Listed below are the band gap and Debye temperature of 8 crystals that contain hydrogen, as calculated using PBEsol+D3 and the SIESTA 5.4.2 code.

| crystal | structure | band gap (eV) | elastic Debye temperature (K) |
|---|---|---|---|
| Ca4H3F5 | P-43m | 4.75 | 525.34 |
| NaH | rock salt | 3.70 | 517.50 |
| Rb4HCl3 | P4/mmm | 3.24 | 175.54 |
| KH | rock salt | 3.24 | 313.41 |
| KNa3H4 | Pm-3m | 2.76 | 431.64 |
| KNaH2 | P4/mmm | 2.30 | 386.72 |
| K3NaH4 | Pm-3m | 2.01 | 342.69 |
| Ca4H7F | P-43m | 0.79 | 580.50 |

Among the crystals considered, Ca4H7F has the highest Debye temperature (580.50 K) and Rb4HCl3 the lowest (175.54 K). We find no systematic dependence of the Debye temperature on the band gap among these crystals.